For 9 crystals of space group P3m1, the band gaps were calculated at the r2SCAN+D4 level using VASP. The results are collected in the following table. The crystal structures were relaxed beforehand with PBE+D3(BJ). The mean atomic mass column is derived from the formula of each crystal, not calculated.

```json
[
  {"crystal": "CdI2", "band gap (eV)": 2.6, "mean atomic mass (u)": 122},
  {"crystal": "Ga3B3AsN5", "band gap (eV)": 0.0, "mean atomic mass (u)": 32},
  {"crystal": "GaIn2S4", "band gap (eV)": 0.0, "mean atomic mass (u)": 61},
  {"crystal": "Al2B4AsN5", "band gap (eV)": 0.0, "mean atomic mass (u)": 20},
  {"crystal": "Ga3InTe2Se2", "band gap (eV)": 0.7, "mean atomic mass (u)": 92},
  {"crystal": "In4TeSe2S", "band gap (eV)": 0.6, "mean atomic mass (u)": 97},
  {"crystal": "AlGa2B3N6", "band gap (eV)": 0.0, "mean atomic mass (u)": 24},
  {"crystal": "AgAuI2", "band gap (eV)": 1.0, "mean atomic mass (u)": 140},
  {"crystal": "Al2Tl2Se3S", "band gap (eV)": 1.1, "mean atomic mass (u)": 91}
]
```

The mean band gap is 0.0 eV over the 3 crystals that contain boron and 1.0 eV over the rest. The band gap and the mean atomic mass tend to rise together: where the band gap is larger, the mean atomic mass is usually higher too. Compare Al2Tl2Se3S and In4TeSe2S: the band gap is 1.1 eV for Al2Tl2Se3S and 0.6 eV for In4TeSe2S, so Al2Tl2Se3S has the larger band gap. Its mean atomic mass, however, is lower: 91 u against 97 u.